# Data on crystals that contain tin: formation energy and volume per atom

For 10 crystals that contain tin, the formation energy and volume per atom were calculated with r2SCAN using the unnamed plane-wave code, and the results are given below.

\begin{tabular}{lrrr}
\hline
crystal & structure & formation energy (eV/atom) & volume per atom (Å³) \\
\hline
Mg2GeSnO6 & C2/m & -2.17 & 9.989 \\
Hf3SnSe8 & P2 & -1.11 & 25.478 \\
GeSn5Se6 & C2/m & -0.36 & 26.455 \\
HgSn3Se4 & R-3m & -0.34 & 26.300 \\
IrSn & P6/mmm & -0.17 & 19.799 \\
Fe2NiSn & F-43m & 0.00 & 13.444 \\
Ge3Sn & P3m1 & 0.07 & 25.819 \\
InAuSn2 & P4/mmm & 0.13 & 23.962 \\
Si8Ge3Sn2C3 & P3m1 & 0.51 & 18.469 \\
SnC & I-4m2 & 1.26 & 16.780 \\
\hline
\end{tabular}

The volume per atom and the formation energy show no clear relation in this table.